Calculated volume per atom and degree of spin polarisation near the Fermi level of crystals that contain calcium

The following table gives calculated values of volume per atom and degree of spin polarisation near the Fermi level for 6 crystals that contain calcium. The calculations were carried out in VASP 6.6.1 at the PBE level.

```
crystal	structure	volume per atom (Å³)	degree of spin polarisation (%)
Ca2ZrRuO6	C2/m	12.54	100
CaMnS3	I4/m	18.94	55
CaMn2Ge2	I4/mmm	17.57	32
CaMnPb2	I4/mmm	27.07	30
BaCaNbFeO6	F-43m	13.04	5
CaRu2PbO6	P4/mmm	12.37	5
```

The values of degree of spin polarisation near the Fermi level give no useful indication of the volume per atom within this set of crystals. The volume per atom spans a range from 12.37 Å³ for CaRu2PbO6 up to 27.07 Å³ for CaMnPb2. Whether every one of these crystals can be made is not something these calculations reveal, and some of them exist only on paper.